Crystals that contain indium, calculated maximum zone-centre phonon frequency without LO shift and mean nearest-neighbour distance

For 20 crystals that contain indium, maximum zone-centre phonon frequency without LO shift and mean nearest-neighbour distance were calculated with PBEsol using VASP. The results are listed below.

| crystal | max. phonon at Γ, no LO shift (cm⁻¹) | mean nearest-neighbour distance (Å) |
|---|---|---|
| MnInH3 (R3m) | 1289.2 | 1.840 |
| InAlN2 (Pmn2_1) | 720.5 | 1.948 |
| ScIn3O6 (Cm) | 637.0 | 2.073 |
| InBP2 (P3m1) | 699.5 | 2.123 |
| Ga3InAs2N2 (P3m1) | 595.4 | 2.162 |
| ScAlIn2N4 (Cmmm) | 645.3 | 2.184 |
| InOF (R-3m) | 476.6 | 2.215 |
| In6As5N (P31m) | 478.6 | 2.433 |
| InCuSe2 (P3m1) | 223.5 | 2.450 |
| Ga5InAs6 (P3m1) | 269.8 | 2.470 |
| AlInSbP (P-4m2) | 371.1 | 2.541 |
| InAg7Se4 (C2/m) | 237.4 | 2.580 |
| AlIn3Sb2As2 (C2) | 330.6 | 2.590 |
| In4SbAsP2 (P-42m) | 291.4 | 2.611 |
| InNi2Ge (Heusler) | 190.2 | 2.615 |
| In2SbP (P-4m2) | 275.2 | 2.642 |
| InAuAs2 (P4/mmm) | 174.4 | 2.698 |
| Li2InPb (Heusler) | 277.8 | 2.968 |
| In2Ag3Sn (P4/mmm) | 126.0 | 3.016 |
| AlIn (Fd-3m) | 146.1 | 3.037 |

Values of maximum zone-centre phonon frequency without LO shift range from 126.0 cm⁻¹ for In2Ag3Sn to 1289.2 cm⁻¹ for MnInH3. Maximum zone-centre phonon frequency without LO shift generally runs against mean nearest-neighbour distance: crystals whose mean nearest-neighbour distance is larger mostly have a lower maximum zone-centre phonon frequency without LO shift. In4SbAsP2 and InCuSe2 run against this tendency. In4SbAsP2 has the larger mean nearest-neighbour distance, 2.611 Å against 2.450 Å, yet its maximum zone-centre phonon frequency without LO shift is higher: 291.4 cm⁻¹ against 223.5 cm⁻¹.